Computed density and volume per atom of crystals that contain potassium

The table lists the density and volume per atom of 10 crystals that contain potassium, calculated with PBE in VASP. The mean atomic mass is given by the composition alone and requires no calculation of the crystal.

| crystal | structure | density (g/cm³) | volume per atom (Å³) | mean atomic mass (u) |
|---|---|---|---|---|
| K4CuPb | F-43m | 2.8 | 42.2 | 71 |
| KGe3 | I-4m2 | 4.0 | 26.6 | 64 |
| KScBr4 | F-43m | 3.5 | 32.3 | 67 |
| K3Rh | P6_3/mmc | 2.4 | 37.8 | 55 |
| K3Zn2 | P6/mmm | 1.7 | 48.9 | 50 |
| KRe3W | Pm-3m | 11.3 | 23.0 | 156 |
| K3C | P6/mmm | 1.0 | 51.3 | 32 |
| KPt | rock salt | 5.8 | 33.7 | 117 |
| KF | P-3m1 | 2.4 | 19.9 | 29 |
| K3Pb | Fm-3m | 2.9 | 46.4 | 81 |

In most pairs of crystals, the one whose density is higher also has the higher mean atomic mass. One departure from the trend concerns KGe3 and K4CuPb. The density is 4.0 g/cm³ for KGe3 and 2.8 g/cm³ for K4CuPb, while the mean atomic mass is 64 u and 71 u respectively, so the mean atomic mass of KGe3 is lower. The volume per atom of K4CuPb is 42.2 Å³, against 26.6 Å³ for KGe3. This larger volume explains why K4CuPb is the less dense crystal even though its atoms are heavier on average.